**Surface energy and mean nearest-neighbour distance of films with (110) faces that contain platinum from calculation**

Listed below are 11 films with (110) faces that contain platinum, each with its surface energy and mean nearest-neighbour distance as calculated with EAM in LAMMPS.

```
crystal        crystal structure   film  surface energy (J/m²)  mean nearest-neighbour distance (Å)
PdPt2(110)                I4/mmm  7.8 Å                   2.09                               2.6860
CuPt2W(110)               P4/mmm  5.9 Å                   2.26                               2.6853
PdPt(110)               I4_1/amd  9.8 Å                   2.20                               2.6673
Al4CuPt(110)                Cmme  6.7 Å                   1.30                               2.5856
Fe3Pd2Pt(110)             P4/mmm  5.8 Å                   2.02                               2.5808
CoPt(110)                 P4/mmm  5.6 Å                   2.54                               2.5674
CoNiPdPt(110)               P4mm  3.8 Å                   2.19                               2.5373
FeCo2Pt(110)                Pmmm  8.4 Å                   2.25                               2.4954
Fe2CoPt(110)                Pmmm  8.5 Å                   2.13                               2.4780
FeNi2Pt(110)                Pmmm  6.3 Å                   2.19                               2.4759
Pt(110)                      fcc  4.2 Å                   1.71                               2.4709
```

The mean nearest-neighbour distance ranges from 2.4709 Å for Pt(110) to 2.6860 Å for PdPt2(110). In this table the surface energy and the mean nearest-neighbour distance show no clear relation.